Crystals of space group P3m1 that contain tellurium and their lattice parameter a, density and band gap

The table that follows gathers 8 crystals of space group P3m1 that contain tellurium together with their lattice parameter a, density and band gap. The values are not measured but calculated, with LDA as implemented in CP2K. Note that only the mean atomic mass is not calculated here: it is determined by the formula.

| crystal | a (Å) | mean atomic mass (u) | density (g/cm³) | band gap (eV) |
|---|---|---|---|---|
| ScGaTe3 | 4.07 | 99 | 5.494 | 0.00 |
| GaGe2SbTe5 | 4.13 | 108 | 6.653 | 0.00 |
| ScGaGe2Te5 | 4.04 | 100 | 6.242 | 0.00 |
| Mg2Zn2TeS3 | 3.97 | 50 | 3.699 | 0.00 |
| ScInTe3 | 4.26 | 109 | 5.489 | 0.20 |
| ScAlTe3 | 4.07 | 91 | 5.055 | 0.25 |
| YCuTe2 | 4.26 | 102 | 6.380 | 0.36 |
| Y2GeSb2Te7 | 4.23 | 116 | 6.294 | 0.45 |

I find that band gap and lattice parameter a tend to rise together: where the band gap is larger, the lattice parameter a is usually larger as well. Consider ScAlTe3 and GaGe2SbTe5. The band gap is 0.25 eV for ScAlTe3 and 0.00 eV for GaGe2SbTe5, so ScAlTe3 has the larger band gap. Its lattice parameter a, however, is smaller: 4.07 Å, as against 4.13 Å. Along ScAlTe3 0.25 eV, ScGaTe3 0.00 eV, ScInTe3 0.20 eV, with one element replaced by the next one down its group each time, the band gap does not move in one direction only. The volumes here come from LDA, which usually underestimates them slightly. The densities are therefore slightly overestimated.